Calculated elastic constant C44 and Grüneisen parameter of 12 crystals that contain tellurium are given below. Method: PBEsol. Program: VASP 6.6.1. Mean atomic masses are taken from the formulas, not from the calculations.

| crystal | structure | mean atomic mass (u) | C44 (GPa) | Grüneisen parameter at 300 K |
|---|---|---|---|---|
| MgHg2Te3 | P3m1 | 135 | 10.68 | 0.42 |
| HgCdTe2 | P3m1 | 142 | 11.27 | 0.51 |
| Cd3HgTe4 | P-4m2 | 131 | 19.77 | 0.59 |
| Tl2CdTe4 | I-4 | 147 | 17.34 | 0.59 |
| In2CdTe4 | I-4 | 122 | 20.27 | 0.64 |
| NbCu3Te4 | P-43m | 99 | 22.87 | 0.83 |
| BeTe | zinc blende | 68 | 50.23 | 0.85 |
| Cu2HgSiTe4 | I-42m | 108 | 31.43 | 0.92 |
| CsYTe2 | R-3m | 119 | 20.64 | 1.33 |
| Sr4Te3Se | Pm-3m | 102 | 15.95 | 1.57 |
| Bi2TeO2 | I4/mmm | 116 | 33.19 | 2.16 |
| Sn3Te2S | P-3m1 | 107 | 50.68 | 2.50 |

As a tendency, Grüneisen parameter is larger in crystals whose elastic constant C44 is higher. One exception: NbCu3Te4, with elastic constant C44 22.87 GPa, has a Grüneisen parameter of 0.83, while Sr4Te3Se, with elastic constant C44 15.95 GPa, has 1.57. So NbCu3Te4 has the higher elastic constant C44 but its Grüneisen parameter is smaller. Compared with CsYTe2, BeTe too has the higher elastic constant C44 (50.23 GPa against 20.64 GPa) but a Grüneisen parameter that is smaller (0.85 against 1.33). Sn3Te2S has the largest Grüneisen parameter in the table (2.50), MgHg2Te3 the smallest (0.42). Although BeTe and Sn3Te2S are nearly equal in elastic constant C44, at 50.23 GPa and 50.68 GPa, their Grüneisen parameter differs clearly, at 0.85 and 2.50.